Results for crystals of space group P-4m2 that contain platinum: mean nearest-neighbour distance and elastic constant C33

The table lists 12 crystals of space group P-4m2 that contain platinum with their mean nearest-neighbour distance and elastic constant C33, all calculated with PET-OMat-S in UPET.

| crystal | mean nearest-neighbour distance (Å) | C33 (GPa) |
|---|---|---|
| AlPtW6 | 2.575 | 478.6 |
| Nb6AlPt | 2.668 | 289.0 |
| FeNi3PdPt3 | 2.596 | 269.4 |
| FeCoNi3Pt3 | 2.597 | 265.3 |
| Zr4Hf2Ni3Pt3Ge6 | 2.600 | 224.7 |
| Pt2NCl | 2.149 | 224.1 |
| Ni3Pt3Pb2 | 2.786 | 218.6 |
| Fe3Co3Pt2 | 2.593 | 216.0 |
| Cu7Ag2Pt3 | 2.639 | 203.1 |
| Mn3Fe3Pt2 | 2.630 | 148.7 |
| Mn3FeNi3Pt | 2.535 | 139.5 |
| PtSnS4 | 2.464 | 68.1 |

Of the crystals in the table, AlPtW6 has the highest elastic constant C33, 478.6 GPa, and PtSnS4 the lowest, 68.1 GPa. The elastic constants C33 do not follow the mean nearest-neighbour distances in any clear way in these data.